Computed density and lattice parameter a for a set of crystals of space group P4/mmm that contain sulfur

For 8 crystals of space group P4/mmm that contain sulfur, the density and lattice parameter a were calculated with PBEsol using GPAW 26.7.0, and the results are gathered in the following table.

| crystal | density (g/cm³) | a (Å) |
|---|---|---|
| CaYPS | 3.598 | 3.964 |
| MgCdS2 | 4.467 | 3.750 |
| MgZnSeS | 4.643 | 3.676 |
| Ge4Se3S | 5.571 | 3.895 |
| HfTi2PbS6 | 5.780 | 4.403 |
| Sn4Se3S | 6.063 | 4.155 |
| CaW2PbS6 | 6.495 | 4.680 |
| Pb4Se3S | 8.239 | 4.272 |

Within this set, CaW2PbS6 has the largest lattice parameter a, at 4.680 Å, whereas MgZnSeS has the smallest lattice parameter a, at 3.676 Å. The density and the lattice parameter a broadly move together in this set, so that crystals with a higher density mostly show a larger lattice parameter a as well. An exception can be seen in MgZnSeS compared with CaYPS, since MgZnSeS has a higher density (4.643 g/cm³ as opposed to 3.598 g/cm³) but a smaller lattice parameter a (3.676 Å as opposed to 3.964 Å). The mean lattice parameter a is 4.452 Å among the 3 crystals that contain lead and 3.888 Å among those that do not. Each step down the group in the series Ge4Se3S 3.895 Å, Sn4Se3S 4.155 Å, Pb4Se3S 4.272 Å brings an increase in the lattice parameter a.